## Density of states near the Fermi level and Fermi velocity for a set of crystals of four elements

For 11 crystals of four elements, the density of states near the Fermi level and Fermi velocity were calculated with r2SCAN, using VASP 6.6.1, and are given below. The geometries used here came from an earlier relaxation with PBEsol. The mean atomic mass in the table was not a result of the calculations but followed from the formula.

\begin{tabular}{lrrr}
\hline
crystal & mean atomic mass (u) & DOS within 0.2 eV of the Fermi level (states/eV per atom) & mean Fermi velocity (×10⁵ m/s) \\
\hline
CrCoTeSe (P3m1) & 79 & 0.21 & 3.921 \\
MnFeCoNi (Pmm2) & 57 & 0.73 & 3.360 \\
TiNbAsC (R3m) & 57 & 0.33 & 3.218 \\
TaCoAgRu (Pmmm) & 112 & 0.35 & 4.186 \\
TiTaAlRu (Pmmm) & 89 & 0.80 & 4.012 \\
CuIrSbAs (P3m1) & 113 & 0.63 & 5.339 \\
AlWPC (P3m1) & 63 & 0.51 & 5.966 \\
CoCuBC (Amm2) & 36 & 0.49 & 2.982 \\
AlBSbN (Pmm2) & 43 & 0.23 & 7.430 \\
GaAuTeSe (P3m1) & 118 & 0.16 & 3.014 \\
GaCuSeO (R3m) & 57 & 0.36 & 3.101 \\
\hline
\end{tabular}

The Fermi velocities did not follow the densities of states near the Fermi level in any clear way. The highest Fermi velocity in the table, 7.430 ×10⁵ m/s, was found for AlBSbN. The lowest, 2.982 ×10⁵ m/s, was found for CoCuBC. These calculations did not establish that all of the crystals can be made. Some of them have been described only on paper.